# On the maximum shift of a host atom and defect formation energy of point defects in crystals that contain selenium

The following table lists 14 point defects in crystals that contain selenium together with their maximum shift of a host atom and defect formation energy, values that were obtained from PET-OMat-S+D3(BJ) calculations carried out in UPET 0.3.1.

```
crystal,crystal structure,defect,max. shift of a host atom (Å),defect formation energy (eV)
WSe2,P6_3/mmc,"W interstitial, −3% biaxial strain in the (0001) plane, cell of 25 atoms",0.993,5.93
MoSe2,P6_3/mmc,"Mo interstitial, cell of 25 atoms",1.014,4.27
Ga2TeSe,P6_3mc,"Ga-on-Te antisite, cell of 32 atoms",0.109,2.16
Ga2In2TeSe3,P3m1,"Te interstitial, cell of 33 atoms",2.635,1.86
Bi4Se3,R-3m,"Bi-on-Se antisite (6-fold site), cell of 28 atoms",0.200,1.71
Bi2Sb4Te7Se2,Cm,"Sb vacancy (site 3 of 4), cell of 29 atoms",0.173,1.59
BiSb3Te3Se3,Cm,"Sb vacancy (next to 4 Se and 2 Te), cell of 29 atoms",0.353,1.49
W2Se3S,C2/m,"Se-on-S antisite, cell of 24 atoms",0.042,0.61
Hf3Se2S4,P-3m1,"Cu interstitial, cell of 37 atoms",0.088,0.33
ZrHfSe4,P-3m1,"Hf-on-Zr antisite, +1.5% biaxial strain in the (0001) plane, cell of 24 atoms",0.018,0.03
GaIn3Se3S,P3m1,"S-on-Se antisite (site 1 of 3), cell of 32 atoms",0.032,-0.26
WMoSe2S2,P-6m2,"Mo-on-W antisite, cell of 24 atoms",0.006,-0.37
WMoSe4,P-6m2,"Mo-on-W antisite, +3% biaxial strain in the (0001) plane, cell of 24 atoms",0.006,-0.38
Al2TeSe,R3m,"Li interstitial, cell of 29 atoms",0.112,-0.92
```

Of all the crystals listed, the W interstitial in WSe2 shows the highest defect formation energy (5.93 eV), while the lowest defect formation energy belongs to the Li interstitial in Al2TeSe (−0.92 eV). On the whole, crystals with a higher defect formation energy also tend to have a larger maximum shift of a host atom, although the tendency is not without exceptions. The comparison between the Ga-on-Te antisite in Ga2TeSe and the Sb vacancy in BiSb3Te3Se3 does not fit this picture. The defect formation energy of the Ga-on-Te antisite in Ga2TeSe is 2.16 eV, higher than the 1.49 eV of the Sb vacancy in BiSb3Te3Se3, but the maximum shift of a host atom of the Ga-on-Te antisite in Ga2TeSe is smaller, at 0.109 Å compared with 0.353 Å. A further exception is found for the Hf-on-Zr antisite in ZrHfSe4 and the Li interstitial in Al2TeSe. Of the two, the Hf-on-Zr antisite in ZrHfSe4 has the higher defect formation energy (0.03 eV against −0.92 eV), yet its maximum shift of a host atom of 0.018 Å is smaller than the 0.112 Å of the Li interstitial in Al2TeSe. The 4 crystals that contain sulfur have a mean defect formation energy of 0.08 eV, while the remaining ones have a mean of 1.77 eV. The defects considered here are neutral, and their energies refer to atoms exchanged with the pure elements.